In the table I have put together the work function and density of states near the Fermi level of 12 sheets that contain sulfur. I calculated every value myself in Quantum ESPRESSO at the rev-vdW-DF2 level.

| crystal | form | work function (eV) | DOS within 0.2 eV of the Fermi level (states/eV per atom) |
|---|---|---|---|
| TaSnS4 | 2 layers | 5.80 | 0.422 |
| CoPS3 | single layer | 4.92 | 0.339 |
| VWMoS6 | 2 layers | 6.03 | 0.423 |
| NbS2 | 3 layers | 6.32 | 0.917 |
| NiSBr | single layer | 5.59 | 0.636 |
| ReSnS4 | single layer | 3.59 | 0.418 |
| Ta2PdS6 | single layer | 5.69 | 0.159 |
| VS2 | 2 layers | 5.74 | 0.734 |
| ReW2S6 | single layer | 4.27 | 0.517 |
| TiSeS | single layer | 5.61 | 0.238 |
| TaS2 | 5 layers | 5.29 | 0.513 |
| CoSBr | 4 layers | 5.86 | 0.328 |

The density of states near the Fermi level ranges from 0.159 states/eV per atom for Ta2PdS6 to 0.917 states/eV per atom for NbS2. I also checked whether the work function depends on the density of states near the Fermi level, but the values in the table show no clear link. A similar density of states near the Fermi level does not mean a similar work function here. VWMoS6 and ReSnS4 have densities of states near the Fermi level of 0.423 states/eV per atom and 0.418 states/eV per atom, but work functions of 6.03 eV and 3.59 eV.